Below we give the density and effective electron mass for 19 crystals that contain oxygen, as calculated with PBE in VASP.

| crystal | structure | density (g/cm³) | electron mass (mₑ) |
|---|---|---|---|
| ZrHf2GeO8 | Pmm2 | 8.037 | 0.353 |
| CsPH2O4 | P2_1/m | 3.107 | 0.484 |
| Ba2TaBiO6 | Fm-3m | 7.702 | 0.681 |
| Sr2ZrHfO6 | Pmm2 | 6.234 | 0.608 |
| LuYSc2O6 | R32 | 5.896 | 0.539 |
| Ta2Pb2O7 | Fd-3m | 9.322 | 1.016 |
| RbKAl2Ge2O8 | P3 | 3.283 | 0.454 |
| ScPb2BiO6 | Imm2 | 8.367 | 0.643 |
| BaSr2TiSn2O9 | P-3m1 | 6.049 | 0.359 |
| ZrSnPb2O6 | Amm2 | 8.146 | 0.462 |
| ZnCdP2O7 | C2 | 4.445 | 0.414 |
| BPO4 | I-4 | 2.656 | 0.580 |
| MgSnO2 | Imma | 4.062 | 0.299 |
| Ba2MgTeO6 | Fm-3m | 6.272 | 0.328 |
| CaZrO3 | Imma | 4.455 | 0.700 |
| La3YO6 | R-3 | 5.659 | 0.598 |
| LaScO3 | P2/m | 5.358 | 1.258 |
| BaSnO3 | Imma | 6.919 | 0.131 |
| KNbO3 | R3m | 4.460 | 0.921 |

- The table spans effective electron mass values between 0.131 mₑ, for BaSnO3, and 1.258 mₑ, for LaScO3.
- In this set, the density does not follow the effective electron mass in any evident way.
- RbKAl2Ge2O8 and ZrSnPb2O6 show that a similar effective electron mass (0.454 mₑ, 0.462 mₑ) does not imply a similar density (3.283 g/cm³, 8.146 g/cm³).